A survey of ionisation energy, band gap and effective electron mass in single layers

Here we compare 6 single layers in terms of their ionisation energy, band gap and effective electron mass. The values were computed with rSCAN, using GPAW 26.7.0. All structures were first relaxed with r2SCAN+D3(BJ) and then used as they were.

```
crystal  ionisation energy (eV)  band gap (eV)  electron mass (mₑ)
GaTe                      5.569           1.82                 0.3
SiS2                      5.908           2.06                 0.3
BiClO                     7.741           3.17                 0.3
MoS2                      6.203           1.74                 0.4
AlCl3                     8.329           6.26                 1.3
YCl3                      8.802           5.52                 1.7
```

The ionisation energy is highest for YCl3 (8.802 eV) and lowest for GaTe (5.569 eV). On the whole, the ionisation energy is higher in crystals whose effective electron mass is larger, although not in every case. One exception is MoS2: its effective electron mass of 0.4 mₑ is larger than that of BiClO (0.3 mₑ), but its ionisation energy, 6.203 eV, is lower than the 7.741 eV of BiClO. The 3 crystals that contain chlorine have a mean ionisation energy of 8.291 eV, the others one of 5.893 eV.